**The minimum direct gaps of crystals of space group P-6m2**

In the table below are the minimum direct gaps of 8 crystals of space group P-6m2. These values were not taken from elsewhere but calculated by us with HSEsol in the unnamed plane-wave code. We took the crystal structures as relaxed earlier with rVV10. The column for mean atomic mass is derived from the formulas alone and required no calculation.

```
crystal   mean atomic mass (u)  minimum direct gap (eV)
Al2B2PN3                    19                     0.72
WMo3Se8                     92                     1.68
BePbS2                      70                     1.67
WMo3Te8                    124                     1.28
WMo3S8                      61                     1.96
WMoTe4                     132                     1.23
BeHgS2                      68                     0.59
BeSnS2                      48                     1.93
```

- We see no clear relation between the minimum direct gap and the mean atomic mass in this table.
- Along WMo3S8 1.96 eV, WMo3Se8 1.68 eV, WMo3Te8 1.28 eV, where only one element is replaced by the next one down its group, each step brings a drop in the minimum direct gap.
- The largest minimum direct gap in the table belongs to WMo3S8 (1.96 eV), and the smallest to BeHgS2 (0.59 eV).